This table holds the minimum direct gap, volume per atom and density of 6 crystals that contain magnesium. The numbers come from B3PW91 calculations run in VASP.

\begin{tabular}{lrrr}
\hline
crystal & minimum direct gap (eV) & volume per atom (Å³) & density (g/cm³) \\
\hline
MgGeN2 (I-42d) & 4.31 & 11.74 & 4.4 \\
MgHfN2 (R-3m) & 3.91 & 11.15 & 8.6 \\
MgZrN2 (R-3m) & 3.62 & 11.43 & 5.2 \\
Mg2PbS3 (P-3m1) & 2.99 & 20.56 & 4.7 \\
MgTiN2 (R-3m) & 2.91 & 9.73 & 4.3 \\
MgSiAs2 (I-42d) & 2.28 & 23.51 & 3.6 \\
\hline
\end{tabular}

Crystals with a higher density tend to have a larger minimum direct gap as well. Take MgZrN2 and MgGeN2. The density of MgZrN2 is higher (5.2 g/cm³ vs. 4.4 g/cm³), but its minimum direct gap is smaller (3.62 eV vs. 4.31 eV). This goes against the trend. Going down a group gives this series: MgTiN2 4.3 g/cm³, MgZrN2 5.2 g/cm³, MgHfN2 8.6 g/cm³. The density grows with every step. The density spans from 3.6 g/cm³ for MgSiAs2 to 8.6 g/cm³ for MgHfN2.